The table below lists distance to the site's neighbours and substitution energy for 8 tantalum-doped crystals that contain silicon, calculated with PET-MAD-S 1.6 in UPET 0.3.1.

```
crystal   crystal structure                      defect  mean distance to neighbours (Å)  substitution energy (eV)
Ti3VSi4                Pmmm  Ta-doped, cell of 32 atoms                           2.7584                       0.8
BaSi2             CdI2 type  Ta-doped, cell of 27 atoms                           2.7258                       2.9
NbSiC2               P6_3mc  Ta-doped, cell of 32 atoms                           2.0570                      -0.1
W2MoSi6                C222  Ta-doped, cell of 36 atoms                           2.6269                       0.1
TiSi2                  Cmcm  Ta-doped, cell of 30 atoms                           2.6839                       0.5
TiSi                   Cmmm  Ta-doped, cell of 32 atoms                           2.7711                       0.7
ZrCuSiAs             P4/nmm  Ta-doped, cell of 32 atoms                           2.7233                       1.6
Si3PbC4                P3m1  Ta-doped, cell of 32 atoms                           2.0595                      -4.7
```

Distance to the site's neighbours ranges from 2.0570 Å for Ta-doped NbSiC2 to 2.7711 Å for Ta-doped TiSi. There is a positive tendency between substitution energy and distance to the site's neighbours. Where the substitution energy is higher, the distance to the site's neighbours is mostly larger too. The tendency breaks for Ta-doped BaSi2 and Ta-doped TiSi. Although the substitution energy of Ta-doped BaSi2 (2.9 eV) is higher than that of Ta-doped TiSi (0.7 eV), the distance to the site's neighbours of Ta-doped BaSi2 (2.7258 Å) is smaller than that of Ta-doped TiSi (2.7711 Å). For the 3 entries that contain titanium, the average distance to the site's neighbours comes to 2.7378 Å, and for the remainder to 2.4385 Å. Defect energies are for neutral defects, with atoms exchanged with the pure elements.